Tblite was used with GFN1-xTB to calculate volume per atom, density and band gap. The calculations cover 9 crystals of space group Fmm2. The table below gives the results. The mean atomic mass is not a calculated result. It follows directly from the chemical formula.

| crystal | volume per atom (Å³) | density (g/cm³) | band gap (eV) | mean atomic mass (u) |
|---|---|---|---|---|
| AlB6As7 | 17.834 | 4.10 | 0.00 | 44.0 |
| BP | 16.055 | 2.16 | 0.42 | 20.9 |
| AlB4As5 | 15.916 | 4.64 | 0.00 | 44.5 |
| AlB6AsN6 | 11.440 | 2.60 | 0.00 | 17.9 |
| InB6N7 | 10.265 | 3.21 | 2.10 | 19.8 |
| B8AsN7 | 9.794 | 2.75 | 1.09 | 16.2 |
| B8PN7 | 9.774 | 2.29 | 1.72 | 13.5 |
| BN | 9.285 | 2.22 | 3.79 | 12.4 |
| SiC3 | 8.707 | 3.06 | 1.75 | 16.0 |

Averaged over the 3 crystals that contain aluminium, the band gap is 0.00 eV. Averaged over the others, it is 1.81 eV. In this table, a larger volume per atom tends to go with a smaller band gap. The tendency has exceptions. BP and AlB6AsN6 are an example of an exception. Although the volume per atom of BP is larger, at 16.055 Å³ against 11.440 Å³, its band gap is larger, at 0.42 eV against 0.00 eV.